### On the change in volume per atom and distance to the site's neighbours of point defects in crystals that contain selenium

The table below collects the change in volume per atom and distance to the site's neighbours of 9 point defects in crystals that contain selenium, all of them calculated with rVV10 in the unnamed plane-wave code.

```
crystal     crystal structure                      defect  change in volume (%)  mean distance to neighbours (Å)
TiSe5                    Cmcm                    3.33% Bi                   0.7                             2.95
ZrSe3                  P2_1/m                    8.33% Bi                  -0.2                             3.13
NbWSe4                  P-6m2                       25% P                  -2.5                             2.43
Se                     P3_121                    5.56% Ge                  -3.2                             2.58
HfSe2               CdI2 type                      25% In                   0.9                             2.80
AlGa7Se5S3               P3m1  Ge-doped, cell of 48 atoms                   0.5                             2.53
WMo3Te7Se                P3m1                    16.7% Bi                   3.7                             3.17
WMo3Te6Se2               P3m1  Sc-doped, cell of 48 atoms                   1.2                             2.78
Zr2TeSe2S                P3m1  Ta-doped, cell of 24 atoms                  -1.7                             2.66
```

Comparing the change in volume per atom with the distance to the site's neighbours, one finds that the two mostly rise together, a larger change in volume per atom going with a larger distance to the site's neighbours in most of the table. A departure from this tendency is seen for Sc-doped WMo3Te6Se2 and ZrSe3 with 8.33% Bi. Of the two, Sc-doped WMo3Te6Se2 has the larger change in volume per atom, 1.2 % compared with -0.2 %, whereas its distance to the site's neighbours, 2.78 Å, is smaller than the 3.13 Å of ZrSe3 with 8.33% Bi. Another departure occurs between Ge-doped AlGa7Se5S3 and Ta-doped Zr2TeSe2S. Here Ge-doped AlGa7Se5S3 combines the larger change in volume per atom, 0.5 % as against -1.7 %, with a distance to the site's neighbours of 2.53 Å that is smaller than that of Ta-doped Zr2TeSe2S (2.66 Å). The distances to the site's neighbours range from 2.43 Å for NbWSe4 with 25% P up to 3.17 Å for WMo3Te7Se with 16.7% Bi.